## Crystals of space group Pm that contain phosphorus: calculated bulk modulus and mean nearest-neighbour distance

We calculated the bulk modulus and mean nearest-neighbour distance of 13 crystals of space group Pm that contain phosphorus with PBEsol in the unnamed plane-wave code. The results are collected in the table.

| crystal | bulk modulus (GPa) | mean nearest-neighbour distance (Å) |
|---|---|---|
| AlGaPN | 120 | 2.0285 |
| AlGa2BP4 | 96 | 2.1687 |
| Al2Ga3In2BP8 | 84 | 2.2888 |
| Al3GaP4 | 86 | 2.3622 |
| AlGa5As3P3 | 77 | 2.3889 |
| AlGaIn2P4 | 76 | 2.4050 |
| Al4As3P | 76 | 2.4141 |
| Al2Ga4Sb3P3 | 64 | 2.4303 |
| GaIn3P4 | 70 | 2.4516 |
| AlGaSbP | 66 | 2.4620 |
| GaIn3As2P2 | 62 | 2.4882 |
| Al3In5Sb6P2 | 49 | 2.5993 |
| Al3In5Sb6AsP | 49 | 2.6207 |

Among these crystals, the mean nearest-neighbour distance is largest for Al3In5Sb6AsP, at 2.6207 Å, and smallest for AlGaPN, at 2.0285 Å. The mean nearest-neighbour distance and the bulk modulus tend to run in opposite directions: a larger mean nearest-neighbour distance usually comes with a lower bulk modulus. The tendency fails for Al3GaP4 and Al2Ga3In2BP8. Although Al3GaP4 has the larger mean nearest-neighbour distance, 2.3622 Å against 2.2888 Å, its bulk modulus of 86 GPa is higher than the 84 GPa of Al2Ga3In2BP8.